# Crystals of two elements: density, minimum optical phonon frequency and mean nearest-neighbour distance

Below are the density, minimum optical phonon frequency and mean nearest-neighbour distance of 11 crystals of two elements. The calculations used PET-OMat-S as implemented in UPET.

\begin{tabular}{lrrrr}
\hline
crystal & structure & density (g/cm³) & min. optical phonon at Γ (cm⁻¹) & mean nearest-neighbour distance (Å) \\
\hline
Ge3C & R3m & 5.41 & 87.86 & 2.139 \\
Mn2P & I4/mcm & 7.07 & 167.29 & 2.314 \\
Mn15Co & Pm-3m & 8.05 & -58.42 & 2.448 \\
PdAs2 & Pa-3 & 7.59 & 92.99 & 2.483 \\
Ti2Co & antifluorite & 5.30 & 233.24 & 2.507 \\
Co7W & Fm-3m & 10.94 & 92.12 & 2.520 \\
VRe3 & Cmmm & 17.21 & -74.21 & 2.615 \\
NiPb2 & Pnnm & 10.85 & 35.82 & 2.617 \\
CuPt & WC type & 15.39 & 94.00 & 2.678 \\
PtRh7 & Fmm2 & 13.28 & 108.17 & 2.711 \\
LuPt5 & P6/mmm & 17.53 & -33.37 & 2.739 \\
\hline
\end{tabular}

Of all entries, LuPt5 has the highest density (17.53 g/cm³) and Ti2Co the lowest density (5.30 g/cm³). There is a tendency for the mean nearest-neighbour distance to be larger when the density is higher. Mn2P and Ti2Co go against this tendency. Mn2P has the higher density (7.07 g/cm³ against 5.30 g/cm³), yet its mean nearest-neighbour distance is smaller: 2.314 Å against 2.507 Å. The same happens with VRe3 and PtRh7: VRe3 has the higher density, 17.21 g/cm³ versus 13.28 g/cm³, while its mean nearest-neighbour distance, 2.615 Å, is smaller than that of PtRh7, 2.711 Å. Averaged over the 3 crystals that contain platinum, the density is 15.40 g/cm³. For the rest it is 9.05 g/cm³. Read a negative phonon frequency in this table as an imaginary one. An imaginary frequency means that this form of the structure is not stable.